### Point defects in crystals that contain indium: defect formation energy and maximum shift of a host atom

This table collects 10 point defects in crystals that contain indium together with their defect formation energy and maximum shift of a host atom. The values come from calculations with SevenNet-0, run in SevenNet 0.13.0.

```
crystal	crystal structure	defect	defect formation energy (eV)	max. shift of a host atom (Å)
AlGaInSb3	Imm2	In interstitial, cell of 31 atoms	1.405	3.12
ScIn3O6	R3	In interstitial, cell of 31 atoms	3.746	1.84
Al3InAs3P	Pm	P interstitial, cell of 33 atoms	1.684	1.12
Al3Ga2InN6	P3m1	H interstitial, cell of 37 atoms	0.602	0.69
InCuO2	P6_3/mmc	In interstitial, cell of 33 atoms	1.122	0.50
GaInN2	P3m1	In vacancy (site 1 of 2), +2.4% biaxial strain in the (0001) plane, cell of 31 atoms	5.496	0.36
InAs	zinc blende	In-on-As antisite, cell of 32 atoms	1.626	0.10
ZnIn6GeN8	P3m1	N vacancy (site 2 of 4), cell of 31 atoms	1.486	0.08
In2CdO4	spinel	O vacancy, cell of 27 atoms	3.727	0.08
AlGaIn2O6	P-6m2	Al-on-Ga antisite, cell of 40 atoms	-2.794	0.06
```

Knowing the defect formation energy of a crystal here does not tell you much about its maximum shift of a host atom. The In interstitial in ScIn3O6 and the O vacancy in In2CdO4 are close in defect formation energy, 3.746 eV against 3.727 eV, yet they differ clearly in maximum shift of a host atom, 1.84 Å against 0.08 Å. The maximum shift of a host atom runs from 0.06 Å for the Al-on-Ga antisite in AlGaIn2O6 up to 3.12 Å for the In interstitial in AlGaInSb3.

All defects here are neutral, and their energies are for atoms exchanged with the pure elements.